**The outward shift of the neighbours, maximum shift of a host atom and defect formation energy of titanium vacancies**

This table contains the outward shift of the neighbours, maximum shift of a host atom and defect formation energy of 6 titanium vacancies. All values were obtained from calculations with PBEsol in VASP.

| crystal | crystal structure | defect | mean outward shift of neighbours (Å) | max. shift of a host atom (Å) | defect formation energy (eV) |
|---|---|---|---|---|---|
| TiTa3C4 | P4/mmm | Ti vacancy, cell of 31 atoms | 0.057 | 0.1 | 6.03 |
| Ti2AlN | P6_3/mmc | Ti vacancy, cell of 31 atoms | 0.066 | 0.1 | 3.88 |
| TiNbMoSi6 | P2 | Ti vacancy, cell of 35 atoms | -0.064 | 0.1 | 3.76 |
| Ti3AlO6 | R3 | Ti vacancy (site 1 of 3), cell of 39 atoms | 0.137 | 0.2 | 1.87 |
| HfTi2WO8 | Cmm2 | Ti vacancy (site 1 of 2), cell of 23 atoms | 0.157 | 0.2 | 3.79 |
| MgTi4O8 | R-3m | Ti vacancy (site 1 of 2), cell of 25 atoms | 0.106 | 0.6 | 4.36 |

- The outward shift of the neighbours ranges from -0.064 Å for the Ti vacancy in TiNbMoSi6 to 0.157 Å for the Ti vacancy in HfTi2WO8.
- The outward shift of the neighbours and the maximum shift of a host atom tend to increase together: crystals with a larger outward shift of the neighbours mostly show a larger maximum shift of a host atom.
- The tendency does not hold for the Ti vacancy in HfTi2WO8 and the Ti vacancy in MgTi4O8. The outward shift of the neighbours is 0.157 Å for the Ti vacancy in HfTi2WO8 and 0.106 Å for the Ti vacancy in MgTi4O8, but the maximum shift of a host atom of the Ti vacancy in HfTi2WO8, 0.2 Å, is smaller than the 0.6 Å of the Ti vacancy in MgTi4O8.
- The mean outward shift of the neighbours is 0.133 Å for the 3 crystals that contain oxygen and 0.020 Å for those that do not.

The defects considered are neutral. Their energies are given for atoms exchanged with the pure elements.